Calculated minimum direct gaps of crystals that contain sulfur

For 9 crystals that contain sulfur, the minimum direct gaps were calculated with PBE in CP2K, and the results are collected in the table. The geometries come from an earlier relaxation with PBEsol. The mean atomic mass in the table is not a result of the calculations but follows directly from the chemical formula.

| crystal | mean atomic mass (u) | minimum direct gap (eV) |
|---|---|---|
| Pb5Se3S2 (I4/mmm) | 133.7 | 0.3 |
| Zr3TeSe3S2 (R3) | 78.0 | 0.7 |
| KY3TeSeS3 (P-6) | 67.6 | 1.1 |
| ZrHfTi2S8 (Pmm2) | 51.8 | 0.7 |
| Ag2SO4 (Fddd) | 44.5 | 1.5 |
| SiS2 (I-42d) | 30.7 | 3.3 |
| GaBSO2 (Ima2) | 28.9 | 2.2 |
| LiAlS2 (P3m1) | 24.5 | 1.4 |
| Na2SO4 (Fddd) | 20.3 | 5.2 |

Crystals with a higher mean atomic mass tend to have a smaller minimum direct gap. One counterexample is SiS2, whose mean atomic mass of 30.7 u is higher than that of LiAlS2 (24.5 u), although its minimum direct gap, 3.3 eV, is larger than the 1.4 eV of LiAlS2.